PBE calculations with the unnamed plane-wave code were performed for 13 crystals that contain aluminium, and the resulting volume per atom and density are given in the table. The mean atomic mass is not a calculated result but follows directly from the chemical formula.

```json
[
  {"crystal": "Al3H8 (P-3m1)", "mean atomic mass (u)": 8, "volume per atom (Å³)": 11.56, "density (g/cm³)": 1.2},
  {"crystal": "Al2H3 (P-3m1)", "mean atomic mass (u)": 11, "volume per atom (Å³)": 8.86, "density (g/cm³)": 2.1},
  {"crystal": "Al2O3 (Cc)", "mean atomic mass (u)": 20, "volume per atom (Å³)": 13.00, "density (g/cm³)": 2.6},
  {"crystal": "Al5H (P4mm)", "mean atomic mass (u)": 23, "volume per atom (Å³)": 17.11, "density (g/cm³)": 2.2},
  {"crystal": "Al2Si2C (P4/mmm)", "mean atomic mass (u)": 24, "volume per atom (Å³)": 16.20, "density (g/cm³)": 2.5},
  {"crystal": "VAl3F (Immm)", "mean atomic mass (u)": 30, "volume per atom (Å³)": 15.33, "density (g/cm³)": 3.3},
  {"crystal": "ZrAl2N3 (P6_3/mmc)", "mean atomic mass (u)": 31, "volume per atom (Å³)": 10.10, "density (g/cm³)": 5.1},
  {"crystal": "TiAl3 (I4mm)", "mean atomic mass (u)": 32, "volume per atom (Å³)": 15.94, "density (g/cm³)": 3.4},
  {"crystal": "KAl (Fd-3m)", "mean atomic mass (u)": 33, "volume per atom (Å³)": 28.45, "density (g/cm³)": 1.9},
  {"crystal": "HfAl3N (Pm-3m)", "mean atomic mass (u)": 55, "volume per atom (Å³)": 14.63, "density (g/cm³)": 6.2},
  {"crystal": "GaAl3As4 (Pmm2)", "mean atomic mass (u)": 56, "volume per atom (Å³)": 23.55, "density (g/cm³)": 4.0},
  {"crystal": "Rb3Al (Cu3Au type)", "mean atomic mass (u)": 71, "volume per atom (Å³)": 56.84, "density (g/cm³)": 2.1},
  {"crystal": "AlGa5Sb6 (P-4m2)", "mean atomic mass (u)": 92, "volume per atom (Å³)": 30.03, "density (g/cm³)": 5.1}
]
```

Crystals with a larger volume per atom tend to show a higher mean atomic mass as well. This tendency is not followed by Al5H and HfAl3N. Although the volume per atom of Al5H is larger (17.11 Å³ against 14.63 Å³), its mean atomic mass of 23 u is lower than the 55 u of HfAl3N. Al2O3 and ZrAl2N3 do not follow the tendency either. With 13.00 Å³ against 10.10 Å³, the volume per atom of Al2O3 is larger, but its mean atomic mass is lower (20 u against 31 u). The upper end of the volume per atom range is occupied by Rb3Al (56.84 Å³) and the lower end by Al2H3 (8.86 Å³).